Below are 17 crystals that contain magnesium. For each, the volume per atom, band gap and effective hole mass are given. The values come from LAK calculations in VASP.

```
crystal    structure  volume per atom (Å³)  band gap (eV)  hole mass (mₑ)
MgF2          rutile                 10.72          7.995            2.88
Mg2P2O7         C2/m                 10.64          6.362            2.21
CsMgBr3     P6_3/mmc                 32.87          5.086            1.38
MgBrF       P6_3/mmc                 22.85          4.639            1.59
MgSiN2         I-42d                 10.60          4.463            1.56
MgO         P4_2/mnm                 12.38          4.258            2.05
MgS        rock salt                 17.64          3.704            0.57
SrMgS2          R-3m                 22.58          3.360            0.55
MgTi2O5         Cmcm                 11.59          3.306            1.08
MgTe        wurtzite                 34.67          3.224            0.52
MgS2            Pa-3                 19.16          3.210            1.05
Mg2Sb2O7        C2/m                 13.72          3.028            4.16
MgHfAl2O6     P4/mmm                  9.54          2.924            1.78
MgZnSe2        P-4m2                 25.15          2.745            0.45
MgSnO2        P2_1/m                 16.84          2.461            1.50
BaMg2Sb2       P-3m1                 33.63          1.292            0.28
Mg3Te2Se        Immm                 24.98          0.960            0.52
```

The effective hole mass ranges from 0.28 mₑ for BaMg2Sb2 to 4.16 mₑ for Mg2Sb2O7. The effective hole mass and the volume per atom tend to move in opposite directions. A larger effective hole mass usually comes with a smaller volume per atom. An exception: Mg2Sb2O7 has a larger effective hole mass than MgSiN2 (4.16 mₑ against 1.56 mₑ). Its volume per atom is larger all the same (13.72 Å³ against 10.60 Å³). Compare MgBrF and MgSiN2. Effective hole mass: 1.59 mₑ and 1.56 mₑ. Volume per atom: 22.85 Å³ and 10.60 Å³. Similar effective hole mass, different volume per atom. For the 6 crystals that contain oxygen, the effective hole mass averages 2.13 mₑ. The remaining crystals average 1.03 mₑ.